# Computed Debye temperature, volume per atom and entropy at 298 K of selected crystals of space group Pm-3m that contain bromine

Listed below are 12 crystals of space group Pm-3m that contain bromine together with their Debye temperature, volume per atom and entropy at 298 K. All values were obtained from PBEsol calculations performed in VASP 6.6.1.

| crystal | elastic Debye temperature (K) | volume per atom (Å³) | entropy at 298 K (J/(K·mol of atoms)) |
|---|---|---|---|
| CsK3Br4 | 149 | 38.94 | 52.8 |
| Na4BrCl3 | 280 | 22.94 | 37.9 |
| Rb4BrCl3 | 163 | 36.41 | 49.5 |
| LiAg3Br4 | 167 | 22.48 | 49.3 |
| Na4IBr3 | 199 | 27.77 | 45.2 |
| Rb3KBr4 | 145 | 39.03 | 52.9 |
| RbK3Br4 | 162 | 36.60 | 50.0 |
| K4IBr3 | 159 | 37.48 | 50.3 |
| Ag4BrCl3 | 146 | 20.88 | 49.0 |
| Ag4Br3Cl | 147 | 22.20 | 51.2 |
| Rb4I3Br | 115 | 46.75 | 58.7 |
| KNa3Br4 | 199 | 28.71 | 46.1 |

Rb4I3Br shows the largest volume per atom in the set, 46.75 Å³, while Ag4BrCl3 shows the smallest, 20.88 Å³. Across the table, the volume per atom mostly rises with the entropy at 298 K, though not in every case.

Ag4Br3Cl and KNa3Br4 run against the tendency: with an entropy at 298 K of 51.2 J/(K·mol of atoms) against 46.1 J/(K·mol of atoms), Ag4Br3Cl has the higher entropy at 298 K, whereas its volume per atom, 22.20 Å³ against 28.71 Å³, is smaller. Rb4BrCl3 and Ag4BrCl3 have nearly the same entropy at 298 K (49.5 J/(K·mol of atoms) and 49.0 J/(K·mol of atoms)) but clearly different values of the volume per atom (36.41 Å³ and 20.88 Å³).